# Ionisation energy and band gap of films that contain caesium

Below you'll find the ionisation energy and band gap of 13 films that contain caesium. Everything was calculated in GPAW at the HSE06@PBE level. For the structures, we started from ones relaxed with r2SCAN.

```json
[
  {"crystal": "CsO(010)", "crystal structure": "Immm", "film": "9.5 Å", "ionisation energy (eV)": 3.6, "band gap (eV)": 2.6},
  {"crystal": "CsKF2(110)", "crystal structure": "P4/mmm", "film": "11.4 Å", "ionisation energy (eV)": 6.9, "band gap (eV)": 6.2},
  {"crystal": "CsClO3(11-20)", "crystal structure": "R3m", "film": "6.3 Å", "ionisation energy (eV)": 7.3, "band gap (eV)": 6.5},
  {"crystal": "Cs2O(11-20)", "crystal structure": "R-3m", "film": "6.2 Å", "ionisation energy (eV)": 3.4, "band gap (eV)": 2.0},
  {"crystal": "Cs2IBr(110)", "crystal structure": "P4/mmm", "film": "12.4 Å", "ionisation energy (eV)": 5.8, "band gap (eV)": 4.6},
  {"crystal": "Cs2PtC2(11-20)", "crystal structure": "P-3m1", "film": "8.6 Å", "ionisation energy (eV)": 2.8, "band gap (eV)": 1.3},
  {"crystal": "CsYHgSe3(110)", "crystal structure": "Cmcm", "film": "8.1 Å", "ionisation energy (eV)": 5.8, "band gap (eV)": 3.1},
  {"crystal": "CsGeBr2Cl(010)", "crystal structure": "Cm", "film": "12.0 Å", "ionisation energy (eV)": 6.3, "band gap (eV)": 3.5},
  {"crystal": "CsRbO2(100)", "crystal structure": "Imm2", "film": "6.3 Å", "ionisation energy (eV)": 3.2, "band gap (eV)": 2.1},
  {"crystal": "Cs4CdAsP(11-20)", "crystal structure": "R3m", "film": "12.4 Å", "ionisation energy (eV)": 2.6, "band gap (eV)": 1.0},
  {"crystal": "Cs2NaInCl6(110)", "crystal structure": "Fm-3m", "film": "7.4 Å", "ionisation energy (eV)": 7.9, "band gap (eV)": 4.6},
  {"crystal": "Cs2PtBr6(110)", "crystal structure": "Fm-3m", "film": "7.5 Å", "ionisation energy (eV)": 7.2, "band gap (eV)": 2.7},
  {"crystal": "Cs2SnCl6(111)", "crystal structure": "Fm-3m", "film": "12.4 Å", "ionisation energy (eV)": 7.8, "band gap (eV)": 4.2}
]
```

There's a general trend here: the higher the ionisation energy, the larger the band gap, more or less. One exception is Cs2PtBr6(110) against Cs2IBr(110): Cs2PtBr6(110) has the higher ionisation energy (7.2 eV versus 5.8 eV), but its band gap is smaller, 2.7 eV versus 4.6 eV.

CsClO3(11-20) and Cs2PtBr6(110) show that matching ionisation energy doesn't mean matching band gap: 7.3 eV and 7.2 eV for ionisation energy, but 6.5 eV and 2.7 eV for band gap. The range of ionisation energy runs from 2.6 eV for Cs4CdAsP(11-20) up to 7.9 eV for Cs2NaInCl6(110).